The table below lists the band gaps of 12 crystals that contain barium, which I calculated with rev-vdW-DF2 in CP2K 2026.2. The crystal structures were relaxed beforehand with PBEsol. I derived the mean atomic mass from each formula. It is not an output of the calculations.

```
crystal	structure	band gap (eV)	mean atomic mass (u)
BaMg2F6	P-3m1	5.7	33.3
Ba2ZnWO6	Fm-3m	3.1	62.0
BaTiB2O6	R-3	2.6	30.3
Ba2TiSnO6	Amm2	2.2	53.7
BaO	rock salt	1.9	76.7
BaS2	C2/c	1.4	67.2
BaAl2Te4	I422	1.4	100.2
Ba3In2O6	I4/mmm	0.9	67.1
BaCu2As2	I4/mmm	0.0	82.9
BaFe2As2	I4/mmm	0.0	79.8
BaScGa8	C2/m	0.0	74.0
Ba3NaN	P6_3/mmc	0.0	89.8
```

The data show an inverse link between band gap and mean atomic mass, although some crystals may not follow it. I find that BaAl2Te4 and BaScGa8 break the tendency. BaAl2Te4 has the larger band gap (1.4 eV to 0.0 eV), while its mean atomic mass, 100.2 u, is higher than that of BaScGa8, 74.0 u.